Calculated density of states near the Fermi level, lattice parameter a, net spin moment per atom and degree of spin polarisation near the Fermi level of crystals of space group P-3m1 that contain oxygen

The density of states near the Fermi level, lattice parameter a, net spin moment per atom and degree of spin polarisation near the Fermi level of 10 crystals of space group P-3m1 that contain oxygen follow, all computed in VASP with PBEsol.

```
crystal    DOS within 0.2 eV of the Fermi level (states/eV per atom)  a (Å)  net moment per atom (μB)  degree of spin polarisation (%)
TiZnAg2O4                                                       0.70  3.011                       0.1                               28
Na2CoNiO4                                                       0.38  2.914                       0.1                               78
Mg2CuO3                                                         0.67  2.987                       0.2                              100
CdFe2SiO6                                                       0.44  3.398                       0.7                               60
Pr2SeO2                                                         2.58  3.913                       0.8                              100
CoNi2O3                                                         1.10  2.872                       0.9                               38
Nd2TeO2                                                         2.66  3.961                       1.2                               99
Mn2CoO3                                                         0.68  3.102                       1.9                                1
Dy2O3                                                           2.29  3.648                       2.0                              100
Eu3SO2                                                          1.42  3.668                       3.5                               91
```

Sorting by lattice parameter a roughly sorts by density of states near the Fermi level too: the larger the lattice parameter a, the higher the density of states near the Fermi level, on the whole. Compare CdFe2SiO6 with CoNi2O3: the lattice parameter a of CdFe2SiO6 is larger at 3.398 Å (against 2.872 Å), but its density of states near the Fermi level of 0.44 states/eV per atom is lower than the 1.10 states/eV per atom of CoNi2O3.